Computed band gap and volume per atom of some crystals that contain fluorine

The table below lists the band gap and volume per atom of 11 crystals that contain fluorine, as calculated with r2SCAN in the unnamed code.

| crystal | band gap (eV) | volume per atom (Å³) |
|---|---|---|
| Li2SnF6 (P-31m) | 6.32 | 10.63 |
| CsK3F4 (Pm-3m) | 5.76 | 21.49 |
| SnF3 (Fm-3m) | 3.38 | 20.59 |
| Cs2PtClF5 (I4mm) | 2.87 | 22.06 |
| SrReF6 (R-3m) | 2.64 | 13.53 |
| La2YH6F3 (R-3m) | 2.62 | 16.31 |
| BaReF6 (R-3m) | 2.61 | 14.91 |
| BaZnAsF (P4/nmm) | 0.59 | 21.43 |
| FeNiF4 (Cmmm) | 0.34 | 11.52 |
| Ag2F (CdI2 type) | 0.00 | 14.82 |
| Zr2Pb2N3F3 (Pmmm) | 0.00 | 15.07 |

Although BaReF6 and Ag2F are almost alike in volume per atom (14.91 Å³ against 14.82 Å³), they are clearly apart in band gap, with 2.61 eV and 0.00 eV. Knowing the volume per atom of a crystal in this table tells us little about its band gap.